**Comparing crystals that contain sulfur by effective electron mass, effective hole mass and band gap**

Here we collect 14 crystals that contain sulfur and their effective electron mass, effective hole mass and band gap. Every value was calculated with rSCAN, using GPAW.

```
crystal,electron mass (mₑ),hole mass (mₑ),band gap (eV)
MgZn2S3 (P3m1),0.21,0.5,2.902
CdS (wurtzite),0.16,0.4,1.588
Ag2GeS3 (Cmc2_1),0.17,1.0,0.883
ZnBeS2 (P3m1),0.47,0.6,3.575
ZnS (zinc blende),0.20,0.4,2.720
SiS2 (I-42d),0.51,1.1,3.492
MgS2 (Pa-3),0.77,1.0,2.773
Li3SbS4 (I-43m),1.15,0.8,2.340
ZnHgS2 (P3m1),0.11,0.3,0.866
Li2GeS3 (Cmc2_1),0.74,0.7,2.788
GaAuS2 (I-42d),0.08,0.2,0.345
TaCu3S4 (P-43m),1.20,0.8,2.079
MgHgS2 (P3m1),0.16,0.4,1.242
Al2CS (P3m1),0.39,0.6,2.045
```

The largest band gap in the table belongs to ZnBeS2 (3.575 eV), the smallest band gap to GaAuS2 (0.345 eV). On the whole, the band gap and the effective electron mass go up together: a larger band gap tends to come with a larger effective electron mass.

The trend breaks for MgZn2S3 and TaCu3S4. MgZn2S3 has a band gap of 2.902 eV and TaCu3S4 one of 2.079 eV, yet the effective electron mass is 0.21 mₑ for MgZn2S3 and 1.20 mₑ for TaCu3S4, so smaller for MgZn2S3. Compare ZnS and MgS2. Their band gaps are close, 2.720 eV and 2.773 eV, while their effective electron masses are clearly apart, 0.20 mₑ and 0.77 mₑ.